### Point defects in crystals that contain silver compared by distance to the site's neighbours and change in volume per atom

This table gives calculated distance to the site's neighbours and change in volume per atom of 9 point defects in crystals that contain silver. The calculations were done with EAM in LAMMPS 22 Jul 2025.

```
crystal,crystal structure,defect,mean distance to neighbours (Å),change in volume (%)
AgPt,WC type,12.5% Ni,2.77,-1.17
Ag,P6_3/mmc,25% Au,2.88,-1.00
AgAu,R-3m,"Cu-doped, cell of 32 atoms",2.83,-0.73
CoCuAg,P3m1,"Fe-doped, cell of 27 atoms",2.67,0.20
Cu4Ag3Pt,Pmm2,6.25% Pd,2.72,0.57
CuAgPt,P3m1,25% Au,2.75,2.00
AlNiCuAg,F-43m,"Pb-doped, cell of 32 atoms",2.82,3.58
Co2CuAg,P-6m2,25% Au,2.71,5.56
Al4Ag,P-6m2,25% Pb,3.39,5.63
```

Al4Ag with 25% Pb and Fe-doped CoCuAg mark the two ends of the range in distance to the site's neighbours, with 3.39 Å and 2.67 Å. Compared crystal by crystal, change in volume per atom and distance to the site's neighbours follow no recognizable pattern. With changes in volume per atom of 5.56 % and 5.63 %, Co2CuAg with 25% Au and Al4Ag with 25% Pb are close in change in volume per atom. Their distances to the site's neighbours, 2.71 Å and 3.39 Å, differ clearly. The mean distance to the site's neighbours is 2.73 Å among the 5 crystals that contain copper and 2.97 Å among the others.